The table lists the mean nearest-neighbour distance and effective hole mass of 7 crystals that contain oxygen, calculated with PW91 in SIESTA 5.4.2.

| crystal | mean nearest-neighbour distance (Å) | hole mass (mₑ) |
|---|---|---|
| Sr3ZrSn2O9 (Cmmm) | 2.2291 | 1.176 |
| MgZn2O3 (P6_3mc) | 1.9924 | 0.696 |
| Si3SnO8 (C2) | 1.6753 | 3.177 |
| TaNbV2O10 (Pm) | 1.7855 | 2.474 |
| LaZnPO (P4/nmm) | 2.4459 | 0.419 |
| GaInCu2O4 (P2/m) | 1.9225 | 1.232 |
| LaLuO3 (R-3c) | 2.2407 | 0.881 |

Crystals with a larger mean nearest-neighbour distance mostly have a smaller effective hole mass. Sr3ZrSn2O9 and MgZn2O3 run counter to this tendency. The mean nearest-neighbour distance of Sr3ZrSn2O9 (2.2291 Å) exceeds that of MgZn2O3 (1.9924 Å), whereas the effective hole mass of Sr3ZrSn2O9 (1.176 mₑ) is larger than that of MgZn2O3 (0.696 mₑ). The mean nearest-neighbour distance ranges from 1.6753 Å for Si3SnO8 to 2.4459 Å for LaZnPO. Whether all of these crystals can be made is not shown by such calculations. Some exist only on paper.